The table gives calculated values of the Debye temperature and density for 18 crystals that contain platinum. The calculations were done in UPET with PET-OMat-S.

```
crystal               elastic Debye temperature (K)  density (g/cm³)
Pd2Pt7 (P-31m)                               198.75             18.8
CoNi2Pt2 (R3m)                               362.43             14.4
MnNi2Pd2Pt3 (Cmmm)                           299.23             14.2
CoNiPt (P3m1)                                380.92             13.6
Co2PdPt (Pmmm)                               363.71             13.0
Mn4Fe3CoPt4 (Pmm2)                           364.17             12.7
Co2NiPt (I4/mmm)                             392.59             12.7
Co2NiPt (P3m1)                               388.69             12.5
PtIrSi2 (Pmn2_1)                             376.35             12.4
CePt (CsCl type)                             114.53             12.2
MnFe2Pd7Pt2 (Pmm2)                           315.13             12.1
CoNi12PdPt2 (Fmm2)                           372.18             11.1
Ni2AuPtSi2 (P3m1)                            272.45             11.0
InPtSn (P-4m2)                               184.15             10.4
PdPtTe4 (P-3m1)                              194.41              8.7
Ni4PdPt3Si8 (Pm)                             370.13              8.7
Ti2PdPtGe4 (Pm)                              265.61              8.4
Al6Ni3PtRu2 (P4/mmm)                         457.22              7.8
```

In this table, there is no clear relation between the Debye temperature and the density. The Debye temperature ranges from 114.53 K for CePt up to 457.22 K for Al6Ni3PtRu2.